## Results for point defects in crystals that contain aluminium: maximum atomic spin moment and maximum gap near the Fermi level

The table lists maximum atomic spin moment and maximum gap near the Fermi level for 6 point defects in crystals that contain aluminium, all calculated with r2SCAN in VASP 6.6.1. Before these calculations, the structures had been relaxed with PBE.

```
crystal  crystal structure                                             defect  max. spin moment of an atom (μB)  max. gap near the Fermi level (eV)
Al2AsP                P3m1                       As vacancy, cell of 35 atoms                             0.061                               1.036
AlGaO3                C2/m                                             25% Mg                             0.173                               3.530
AlP                  I-4m2  6.25% Pb, −0.8% biaxial strain in the (001) plane                             0.085                               1.154
Al2InN3             Cmc2_1                                            16.7% C                             0.307                               1.604
AlBN2                 P3m1                         Pb-doped, cell of 36 atoms                             0.290                               2.076
AlSb           zinc blende                       Sb vacancy, cell of 31 atoms                             0.051                               0.591
```

The largest maximum gap near the Fermi level was found for AlGaO3 with 25% Mg, at 3.530 eV. The smallest maximum gap near the Fermi level was that of the Sb vacancy in AlSb, at 0.591 eV. Where the maximum atomic spin moment was larger, the maximum gap near the Fermi level was mostly larger too. Against this tendency, Al2InN3 with 16.7% C had a larger maximum atomic spin moment than AlGaO3 with 25% Mg (0.307 μB and 0.173 μB) but a smaller maximum gap near the Fermi level (1.604 eV and 3.530 eV).